# Computed minimum direct gap and electron affinity of films that contain oxygen

The table lists the minimum direct gap and electron affinity of 12 films that contain oxygen, which we calculate with MS2 in VASP. Before these calculations, we relax the crystal structures with r2SCAN.

| crystal | crystal structure | film | minimum direct gap (eV) | electron affinity (eV) |
|---|---|---|---|---|
| Al2O3(100) | C2/m | 5.8 Å | 4.8 | 2.4 |
| Y2O3(0001) | P-3m1 | 11.6 Å | 4.5 | 2.0 |
| ZrGeO4(001) | I4_1/a | 5.3 Å | 4.2 | 3.5 |
| MgO(10-10) | wurtzite | 14.3 Å | 3.3 | 2.3 |
| NbBiO4(110) | Cmc2_1 | 7.6 Å | 2.9 | 4.2 |
| SiGeO4(010) | Cmmm | 12.3 Å | 2.8 | 5.2 |
| SiO2(100) | P4_12_12 | 10.1 Å | 2.8 | 4.1 |
| MgSb2O6(100) | P4_2/mnm | 7.1 Å | 2.2 | 6.2 |
| SnO2(0001) | P3_221 | 8.3 Å | 2.2 | 5.5 |
| HfSnO4(100) | Cmmm | 6.8 Å | 2.1 | 5.8 |
| Ca2PbO4(010) | Pbam | 9.7 Å | 2.1 | 3.3 |
| GeSnO4(001) | I4_1/a | 10.7 Å | 1.7 | 6.4 |

The minimum direct gap is largest for Al2O3(100), at 4.8 eV, and smallest for GeSnO4(001), at 1.7 eV. The table shows a tendency for the electron affinity to decrease as the minimum direct gap increases. A comparison of SiGeO4(010) and Ca2PbO4(010) runs against this tendency. SiGeO4(010) has the larger minimum direct gap of the two (2.8 eV against 2.1 eV), while its electron affinity (5.2 eV) is larger than that of Ca2PbO4(010) (3.3 eV). The mean minimum direct gap is 2.0 eV among the 3 crystals that contain tin and 3.3 eV among the others.